## Calculated density, volume per atom and band gap for crystals of space group C2

Below are calculated values of the density, volume per atom and band gap for 18 crystals of space group C2. The method throughout was AM05, run in SIESTA. No calculation was needed for the mean atomic mass, which is fixed by the formula.

```
crystal        density (g/cm³)  volume per atom (Å³)  mean atomic mass (u)  band gap (eV)
TaNb3N4                 10.034                 10.67                 64.46            0.4
V2ZnCdO7                 4.505                 13.12                 35.61            2.4
MnCrP8                   4.039                 14.58                 35.47            0.0
Ta3WSi2                 14.064                 15.40                130.48            0.0
Nb3WSi2                  9.241                 15.54                 86.45            0.0
YHf2InO7                 6.507                 15.61                 61.15            3.5
TaCrP8                   5.060                 15.78                 48.07            0.0
NbCrP8                   4.122                 15.82                 39.27            0.0
Hf3WSi2                 12.630                 16.99                129.25            0.0
Ti2SnO6                  3.035                 18.87                 34.49            3.4
Ga3In5S8                 4.528                 23.83                 64.98            0.4
GaIn10Ge                 7.158                 24.95                107.55            0.0
GaIn10Pb                 7.584                 26.00                118.76            0.0
Ga3In5Se8                5.521                 26.60                 88.44            0.5
Al2GaInTe2Se2            5.039                 26.84                 81.46            0.0
AlGaIn2Te2Se2            5.425                 28.30                 92.44            0.0
Ga3In5Te8                6.087                 30.76                112.75            0.2
Al2In6Sb5As3             5.254                 31.14                 98.53            0.0
```

Density runs from 3.035 g/cm³ for Ti2SnO6 up to 14.064 g/cm³ for Ta3WSi2. There is a general tendency in the table for a higher mean atomic mass to go with a higher density, although it does not hold for every pair. Al2In6Sb5As3 goes against this: its mean atomic mass is higher than that of TaNb3N4 (98.53 u against 64.46 u), yet its density is lower (5.254 g/cm³ against 10.034 g/cm³). Why is Al2In6Sb5As3 less dense than TaNb3N4 when its atoms are heavier? Its volume per atom is 31.14 Å³, against 10.67 Å³, and that more than cancels the extra mass. Ga3In5Te8 and Nb3WSi2 also break the pattern. Although Ga3In5Te8 has a higher mean atomic mass than Nb3WSi2 (112.75 u and 86.45 u respectively), its density is lower: 6.087 g/cm³, compared with 9.241 g/cm³. The atoms of Ga3In5Te8 are heavier than those of Nb3WSi2 but occupy 30.76 Å³ each against 15.54 Å³. The extra room is what makes Ga3In5Te8 the less dense crystal. Of the crystals listed, 3 contain silicon. Their mean density is 11.978 g/cm³, whilst the others come to 5.593 g/cm³.